The table lists the density of states near the Fermi level and change in volume per atom of 16 point defects in crystals that contain silver, all calculated with PBE in the unnamed code.

```
crystal      crystal structure                                             defect  DOS within 0.4 eV of the Fermi level (states/eV per atom)  change in volume (%)
Ag3Sb                     Pmmn    12.5% Si, +1% biaxial strain in the (010) plane                                                       0.27                 -0.95
Li3Ag3Sn2                 Pmm2                         In-doped, cell of 32 atoms                                                       0.28                  0.00
Ag                         fcc                                           6.25% Pd                                                       0.29                 -1.06
Mg2ZnAg                Heusler                         Cd-doped, cell of 32 atoms                                                       0.31                  0.86
Li2MgCdAg4                R-3m                         In-doped, cell of 32 atoms                                                       0.31                  0.19
InAg6Sn                   Pmm2                         Hg-doped, cell of 32 atoms                                                       0.31                 -0.46
Zn3Ag3Sn2                 Pmm2                         Cd-doped, cell of 32 atoms                                                       0.31                 -0.32
Ga4FeAgSe8                  C2                         As-doped, cell of 28 atoms                                                       0.34                 -0.71
ZnAgPt2                 P4/mmm                         Mg-doped, cell of 32 atoms                                                       0.34                 -0.24
Al2CuAg                   P2/m  12.5% Ge, +2.4% biaxial strain in the (001) plane                                                       0.35                  0.55
In3Ag5                   P-3m1                         Pb-doped, cell of 32 atoms                                                       0.36                  1.69
Mg6InAg                 P4/mmm                         Li-doped, cell of 32 atoms                                                       0.40                 -0.60
NiAgO2                    R-3m                                           14.3% Ge                                                       0.41                  1.33
Al4CoAg                   R-3m                         Ga-doped, cell of 24 atoms                                                       0.45                  2.44
Ni3Cu2AgSn2               Cmmm                                           12.5% Zn                                                       0.49                  0.74
LiTi2Ag                   P4mm                                           12.5% Hf                                                       0.62                  1.81
```

No crystal in the table exceeds Ga-doped Al4CoAg in change in volume per atom (2.44 %), and none falls below Ag with 6.25% Pd (-1.06 %). On the whole, the change in volume per atom is larger where the density of states near the Fermi level is higher. A departure from this is found for Li-doped Mg6InAg and Cd-doped Mg2ZnAg. Although the density of states near the Fermi level of Li-doped Mg6InAg is higher (0.40 states/eV per atom versus 0.31 states/eV per atom), its change in volume per atom is smaller (-0.60 % versus 0.86 %).